In this experiment 18 crystals that contain tin were calculated with RPBE in GPAW 26.7.0, and their band gaps are set out below. Before these calculations, all structures were relaxed with PBE. The column of mean atomic mass derives from the formula alone, not from the calculations.

| crystal | structure | mean atomic mass (u) | band gap (eV) |
|---|---|---|---|
| HfSiSn2O8 | Immm | 48 | 2.0 |
| MgZnSn2O6 | R3 | 42 | 1.9 |
| Ge2SnTe2S | P3m1 | 92 | 0.6 |
| NiSnSe | P2_13 | 85 | 0.0 |
| Sn3N4 | P31c | 59 | 0.2 |
| Cu3Ag3Sn2 | R3m | 94 | 0.0 |
| SiGeSn2 | R3m | 85 | 0.0 |
| Ti2SiSnO8 | I-4m2 | 31 | 2.3 |
| YZnSn | Imma | 91 | 0.0 |
| SiGe2Sn | Cm | 73 | 0.0 |
| SnSiO4 | P-42_1m | 35 | 1.8 |
| Li4SnO4 | I4/m | 23 | 1.6 |
| HfSi2SnO8 | P3 | 40 | 3.5 |
| VCo2Sn | Heusler | 72 | 0.0 |
| SiSn | P-6m2 | 73 | 0.2 |
| BaSrTiSnO6 | Pmm2 | 49 | 2.5 |
| Ir5Sn7 | I4mm | 149 | 0.0 |
| SnC | P6_3mc | 65 | 0.7 |

The 7 crystals that contain oxygen have a mean band gap of 2.2 eV, the remainder one of 0.2 eV. Sorting the table by mean atomic mass shows the band gap decreasing for the most part. A departure from this is found for Ge2SnTe2S and VCo2Sn. Although the mean atomic mass of Ge2SnTe2S is higher (92 u versus 72 u), its band gap is larger (0.6 eV versus 0.0 eV).

Calculations such as these leave open whether all of the crystals can be produced. Some exist only on paper.